# Screening of crystals that contain fluorine by density, formation energy, mean nearest-neighbour distance and minimum direct gap

Here are 10 crystals that contain fluorine with their density, formation energy, mean nearest-neighbour distance and minimum direct gap. Every value was computed with PBEsol, and the runs were done in VASP.

| crystal | density (g/cm³) | formation energy (eV/atom) | mean nearest-neighbour distance (Å) | minimum direct gap (eV) |
|---|---|---|---|---|
| LiAgF2 (Cm) | 5.53 | -1.89 | 2.05 | 1.1 |
| LiScF4 (R-3m) | 3.22 | -3.53 | 2.10 | 6.0 |
| RbLiMgF4 (P4/mmm) | 3.07 | -3.01 | 2.11 | 5.6 |
| RbNaMgF4 (P4/mmm) | 2.94 | -2.89 | 2.18 | 5.1 |
| RbMgF3 (cubic perovskite) | 4.15 | -3.29 | 2.20 | 7.3 |
| LiSbBr2F2 (Pmn2_1) | 4.51 | -1.76 | 2.23 | 2.9 |
| CsRbInAgF6 (F-43m) | 5.13 | -2.36 | 2.34 | 1.7 |
| BaHgCl2F2 (R-3m) | 4.93 | -1.89 | 2.40 | 2.3 |
| CsS3F (R3m) | 2.38 | -0.66 | 2.44 | 1.7 |
| SrAgSF (P4/nmm) | 5.63 | -2.07 | 2.55 | 1.2 |

The formation energy and the minimum direct gap pull in opposite directions. A higher formation energy usually means a smaller minimum direct gap. An exception to this trend shows up with LiSbBr2F2 and SrAgSF. Although LiSbBr2F2 has the higher formation energy of the two (-1.76 eV/atom against -2.07 eV/atom), its minimum direct gap is larger, at 2.9 eV against 1.2 eV.

We also see an exception in CsS3F compared with LiAgF2. At -0.66 eV/atom, CsS3F has a higher formation energy than LiAgF2 (-1.89 eV/atom), but a larger minimum direct gap (1.7 eV against 1.1 eV). Averaged over the 3 crystals that contain magnesium, the minimum direct gap is 6.0 eV. For the others it is 2.4 eV.